The table below lists the minimum optical phonon frequency, maximum zone-centre phonon frequency without LO shift and volume per atom of 9 crystals that contain bismuth. All values were calculated with PBEsol in VASP.

```
crystal               min. optical phonon at Γ (cm⁻¹)  max. phonon at Γ, no LO shift (cm⁻¹)  volume per atom (Å³)
YNiBi (half-Heusler)                              152                                 185.2                21.741
SrBi2O6 (P-31m)                                    82                                 558.6                16.018
KNa2Bi (Heusler)                                   81                                 147.2                30.109
Bi2SO2 (P-3m1)                                     71                                 376.3                18.196
PbBiClO2 (Cmcm)                                    69                                 526.0                19.136
BiOF (R-3m)                                        63                                 474.2                15.264
YIn2BiO6 (P-3m1)                                   26                                 610.4                14.598
GaTlBi2 (P-4m2)                                    18                                  86.3                27.747
LaAl2BiO6 (I-42m)                                −123                                 743.9                10.734
```

The volume per atom spans a range from 10.734 Å³ for LaAl2BiO6 up to 30.109 Å³ for KNa2Bi. These are the smallest and largest values in the table. As a rule, crystals with a higher maximum zone-centre phonon frequency without LO shift have a smaller volume per atom, though the rule does not hold in every case. We can see an exception when we compare SrBi2O6 with BiOF. SrBi2O6 has the higher maximum zone-centre phonon frequency without LO shift (558.6 cm⁻¹ against 474.2 cm⁻¹), and yet its volume per atom of 16.018 Å³ is larger than the 15.264 Å³ of BiOF. Imaginary phonon frequencies are shown in the table as negative numbers. If one appears, we can conclude that the structure is not stable in the form given here.